# Calculated Fermi velocity, density of states near the Fermi level and degree of spin polarisation near the Fermi level for crystals that contain nickel

The table covers 8 crystals that contain nickel. Its columns give the Fermi velocity, density of states near the Fermi level and degree of spin polarisation near the Fermi level, computed with PW91 in VASP 6.6.1. The structures were relaxed beforehand with PBEsol. Bear in mind that the mean atomic mass is not a computed value. The formula fixes it.

```
crystal	mean Fermi velocity (×10⁵ m/s)	DOS within 0.2 eV of the Fermi level (states/eV per atom)	mean atomic mass (u)	degree of spin polarisation (%)
FeNi3 (Cu3Au type)	3.02	0.791	57.98	61
FeCoNi2 (Cmmm)	2.96	0.845	58.04	60
NiCu (Pmmn)	2.31	0.958	61.12	41
CrNi3 (I4/mmm)	2.43	0.969	57.02	34
CrNi3 (Fm-3m)	1.99	1.171	57.02	26
CrNi3 (R-3m)	2.46	1.515	57.02	16
CrNi3 (P-6m2)	2.18	1.544	57.02	9
NiPd (R-3m)	2.89	1.587	82.56	76
```

- Crystals with a higher mean atomic mass tend to have a higher degree of spin polarisation near the Fermi level as well. The rule is not strict.
- NiCu and FeNi3 break the pattern. With 61.12 u against 57.98 u, NiCu has the higher mean atomic mass. Its degree of spin polarisation near the Fermi level of 41 % is lower than the 61 % of FeNi3.
- FeNi3 has a mean atomic mass of 57.98 u, and CrNi3 (R-3m) one of 57.02 u. That is nearly the same. Yet the degree of spin polarisation near the Fermi level is 61 % for FeNi3 and 16 % for CrNi3 (R-3m).